The table below lists the volume per atom, elastic constant C11, elastic constant C33 and shear modulus of 17 crystals of space group I-4m2, all calculated with MACE-MPA-0+D3(BJ) in MACE 0.3.16.

| crystal | volume per atom (Å³) | C11 (GPa) | C33 (GPa) | shear modulus (GPa) |
|---|---|---|---|---|
| NbAlSi2O8 | 9.9 | 308 | 416 | 33.07 |
| ScTaSi2O8 | 10.6 | 386 | 466 | 98.73 |
| LuNbSi2O8 | 11.0 | 389 | 459 | 93.98 |
| Si4SnC5 | 11.3 | 422 | 332 | 127.19 |
| YNbSi2O8 | 11.3 | 349 | 442 | 78.85 |
| ScNbGe2O8 | 11.5 | 334 | 438 | 72.13 |
| ZrHfGe2O8 | 11.9 | 352 | 427 | 78.85 |
| LaTaSi2O8 | 11.9 | 343 | 422 | 73.28 |
| Ge2CO2 | 12.4 | 287 | 101 | 58.40 |
| ZrGeO4 | 12.8 | 269 | 239 | 53.58 |
| LaTaGe2O8 | 12.8 | 306 | 402 | 67.74 |
| LuTaO4 | 14.3 | 344 | 209 | 49.32 |
| ZrHfO4 | 14.4 | 290 | 202 | 35.68 |
| AlGa4P5 | 20.2 | 150 | 123 | 40.59 |
| Al3AsP2 | 20.9 | 164 | 133 | 41.27 |
| CdHg4S5 | 25.9 | 80 | 62 | 12.77 |
| In3AsP2 | 26.8 | 110 | 90 | 25.84 |

There is a general tendency for the volume per atom to be smaller in crystals whose elastic constant C33 is higher. Exceptions exist. Take YNbSi2O8: its elastic constant C33, 442 GPa, is higher than that of NbAlSi2O8, 416 GPa. Yet its volume per atom, 11.3 Å³, is larger than that of NbAlSi2O8, 9.9 Å³. The 3 crystals that contain phosphorus have a mean volume per atom of 22.6 Å³. The rest average 13.0 Å³.